## On the maximum atomic spin moment and maximum gap near the Fermi level of point defects in crystals that contain sulfur

For 10 point defects in crystals that contain sulfur, the maximum atomic spin moment and maximum gap near the Fermi level were calculated with HSE06, using VASP 6.6.1. The results are collected in the following table. The crystal structures had been relaxed beforehand with PBE+D3(BJ).

\begin{tabular}{lrrrr}
\hline
crystal & crystal structure & defect & max. spin moment of an atom (μB) & max. gap near the Fermi level (eV) \\
\hline
SbSI & Pnma & Te-doped, cell of 24 atoms & 0.452 & 0.964 \\
Al4Se3S & P3m1 & Zn-doped, cell of 32 atoms & 0.081 & 1.380 \\
Sn3Se2S4 & P-3m1 & As-doped, cell of 36 atoms & 0.234 & 0.307 \\
HfS2 & CdI2 type & Sb-doped, +3\% biaxial strain in the (0001) plane, cell of 27 atoms & 0.046 & 1.432 \\
WMoSe2S2 & P3m1 & Fe-doped, cell of 24 atoms & 3.006 & 0.292 \\
MoSeS & P-3m1 & Cl-doped, cell of 24 atoms & 0.345 & 0.485 \\
Sb4S4I3Br & Pm & As-doped, cell of 24 atoms & 0.185 & 1.133 \\
Sn2SeS3 & P3m1 & P-doped, cell of 24 atoms & 0.236 & 0.382 \\
NbS2Cl2 & C2/m & Li interstitial, cell of 31 atoms & 0.084 & 1.454 \\
Sn3SeS5 & P3m1 & P-doped, cell of 36 atoms & 0.227 & 0.667 \\
\hline
\end{tabular}

In most cases, a crystal with a larger maximum atomic spin moment than another had a smaller maximum gap near the Fermi level. One exception was Te-doped SbSI: its maximum atomic spin moment was larger than that of As-doped Sn3Se2S4 (0.452 μB against 0.234 μB), yet its maximum gap near the Fermi level, 0.964 eV, was larger than the 0.307 eV of As-doped Sn3Se2S4.